Calculated values for point defects in crystals that contain tin: distance to the site's neighbours and change in volume per atom

Each of the 9 point defects in crystals that contain tin in the table has been treated with PBE in the unnamed code, and the distance to the site's neighbours and change in volume per atom given there are the results of these calculations.

| crystal | crystal structure | defect | mean distance to neighbours (Å) | change in volume (%) |
|---|---|---|---|---|
| TaSnS2 | P6_3/mmc | I-doped, cell of 32 atoms | 2.7912 | 2.5 |
| Ni2CuSn | Amm2 | Pb-doped, cell of 32 atoms | 2.7303 | 0.9 |
| Ag8SnSe6 | Pmn2_1 | Cd-doped, cell of 30 atoms | 2.6961 | 0.7 |
| Si2Ge13Sn | P3m1 | 7.69% In | 2.6820 | 2.7 |
| Cs2SnCl6 | Fm-3m | In-doped, cell of 36 atoms | 2.5484 | -0.2 |
| Si7Sn | R3 | 12.5% Al | 2.5048 | -0.3 |
| Zn2SiSnO6 | R3 | In-doped, cell of 40 atoms | 2.1322 | 3.3 |
| Ba2TiSnO6 | Fm-3m | Nb-doped, cell of 40 atoms | 1.9957 | 2.5 |
| SiGe2Sn3N8 | Pm | V-doped, cell of 42 atoms | 1.8797 | -0.8 |

No clear relation between change in volume per atom and distance to the site's neighbours emerges from this table. The largest change in volume per atom in the table, 3.3 %, belongs to In-doped Zn2SiSnO6, whereas V-doped SiGe2Sn3N8 has the smallest, -0.8 %.